Mean nearest-neighbour distance and maximum atomic spin moment for a set of crystals that contain sulfur

Listed below are 10 crystals that contain sulfur, each with its mean nearest-neighbour distance and maximum atomic spin moment, all calculated with PBEsol as implemented in GPAW 26.7.0.

| crystal | structure | mean nearest-neighbour distance (Å) | max. spin moment of an atom (μB) |
|---|---|---|---|
| MnCdS2 | P-3m1 | 2.60 | 4.1 |
| RbMnCuS2 | I-4m2 | 2.57 | 3.6 |
| Ti2FeSeS2 | C2 | 2.42 | 2.4 |
| ScFeS3 | cubic perovskite | 2.39 | 2.1 |
| MnCr3S4 | P2/m | 2.37 | 2.5 |
| Fe2HgS4 | spinel | 2.30 | 0.9 |
| TiMnS4 | P2_1/c | 2.30 | 1.8 |
| Mn2S3 | R-3c | 2.27 | 2.1 |
| TiCrCuS4 | Ima2 | 2.26 | 2.5 |
| RhMoS2O2 | Cmmm | 2.12 | 0.7 |

In general, the maximum atomic spin moment increases with the mean nearest-neighbour distance, although the correspondence is not strict. ScFeS3 departs from this trend. Its mean nearest-neighbour distance is larger than that of TiCrCuS4 (2.39 Å against 2.26 Å), yet its maximum atomic spin moment is smaller (2.1 μB against 2.5 μB). The mean maximum atomic spin moment is 2.8 μB among the 5 crystals that contain manganese and 1.7 μB among those that do not.